## Computed volume per atom, density and formation energy of crystals that contain copper

The table below lists the volume per atom, density and formation energy of 16 crystals that contain copper, all calculated with PET-OMat-S in UPET 0.3.1.

| crystal | structure | volume per atom (Å³) | density (g/cm³) | formation energy (eV/atom) |
|---|---|---|---|---|
| Sm2CuS4 | I4/mmm | 20.90 | 5.59 | -1.365 |
| CsCuBr3 | P6_3/mmc | 31.98 | 4.53 | -1.029 |
| Ba2CuTe3 | P-6 | 49.70 | 4.02 | -0.867 |
| Al3CuAs2S2 | P-4m2 | 21.01 | 3.54 | -0.616 |
| Al4NiCu2Pt | Pmmm | 13.35 | 7.60 | -0.509 |
| Cu2BrCl | Pmc2_1 | 21.39 | 4.71 | -0.434 |
| SrCu4As2 | R-3m | 17.15 | 6.80 | -0.344 |
| GdZnCu | Imm2 | 19.41 | 8.16 | -0.327 |
| AlCu | C2/m | 13.97 | 5.38 | -0.214 |
| Cr3CuN | Pm-3m | 10.82 | 7.17 | -0.108 |
| CuPt | Pmmn | 13.91 | 15.44 | -0.104 |
| CuSbSe2 | P3m1 | 26.60 | 5.36 | -0.024 |
| Cu5Au2 | C2/m | 13.71 | 12.31 | -0.006 |
| InCuAgSn | Pm | 21.07 | 7.98 | 0.051 |
| Ni2CuMo | Heusler | 12.27 | 9.37 | 0.093 |
| TaCu2 | cubic Laves | 13.74 | 12.41 | 0.120 |

- The formation energy and the density tend to move together. A higher formation energy usually comes with a higher density, but not in every case.
- One exception is CuSbSe2 compared with Al4NiCu2Pt. Although the formation energy of CuSbSe2 is higher, at -0.024 eV/atom against -0.509 eV/atom, its density of 5.36 g/cm³ is lower than the 7.60 g/cm³ of Al4NiCu2Pt.
- The density spans from 3.54 g/cm³ for Al3CuAs2S2 up to 15.44 g/cm³ for CuPt.